For 8 crystals of four elements, the minimum direct gap, density and formation energy were calculated in the unnamed code with r2SCAN+rVV10, and the table collects the results.

| crystal | structure | minimum direct gap (eV) | density (g/cm³) | formation energy (eV/atom) |
|---|---|---|---|---|
| Bi2Sb2Te3S3 | Pm | 0.228 | 6.36 | -0.26 |
| Ga2Bi2Te3S3 | Pm | 0.474 | 6.41 | -0.34 |
| PtIClO8 | R3 | 0.518 | 5.14 | 0.08 |
| InGeBi3Se7 | P3m1 | 0.792 | 6.98 | -0.44 |
| KLaTiO4 | P4/nmm | 3.040 | 4.91 | -3.33 |
| Ca2TiSnO6 | Fm-3m | 3.677 | 4.70 | -2.92 |
| Mg4HfSnO8 | C2/m | 3.819 | 5.37 | -2.92 |
| LaLuGa2O6 | I-42m | 4.323 | 8.21 | -2.96 |

Where the formation energy was higher, the minimum direct gap was usually smaller. This did not hold for Mg4HfSnO8 and KLaTiO4. Mg4HfSnO8 had a higher formation energy (-2.92 eV/atom, against -3.33 eV/atom for KLaTiO4), and yet its minimum direct gap was larger: 3.819 eV against 3.040 eV. For the crystals that contain bismuth, 3 in all, the mean formation energy came to -0.35 eV/atom. The others averaged -2.41 eV/atom. At the top of the range in formation energy stood PtIClO8 with 0.08 eV/atom, and at the bottom KLaTiO4 with -3.33 eV/atom.